For 8 crystals with the wurtzite structure, the table shows the formation energy, lattice parameter c and mean nearest-neighbour distance. These were obtained from PBE+D3 calculations in SIESTA. The mean atomic mass is not a result of the calculations. It follows from the formula.

| crystal | formation energy (eV/atom) | c (Å) | mean atomic mass (u) | mean nearest-neighbour distance (Å) |
|---|---|---|---|---|
| GaN | −0.6707 | 5.239 | 42 | 1.9644 |
| InN | −0.0910 | 5.807 | 64 | 2.1886 |
| BeSe | −0.7090 | 5.992 | 44 | 2.2339 |
| GaP | −0.4293 | 6.403 | 50 | 2.3805 |
| BeTe | −0.2004 | 6.552 | 68 | 2.4356 |
| GaAs | −0.3653 | 6.668 | 72 | 2.4830 |
| ZnTe | −0.2972 | 7.143 | 96 | 2.6697 |
| GaSb | −0.1613 | 7.199 | 96 | 2.6809 |

The lattice parameter c is largest for GaSb, with 7.199 Å. It is smallest for GaN, with 5.239 Å. The two orders agree fully. The order by lattice parameter c matches the order by mean nearest-neighbour distance without exception. Consider GaN 5.239 Å, GaP 6.403 Å, GaAs 6.668 Å, GaSb 7.199 Å. Only one element changes, going down its group. The lattice parameter c grows each time.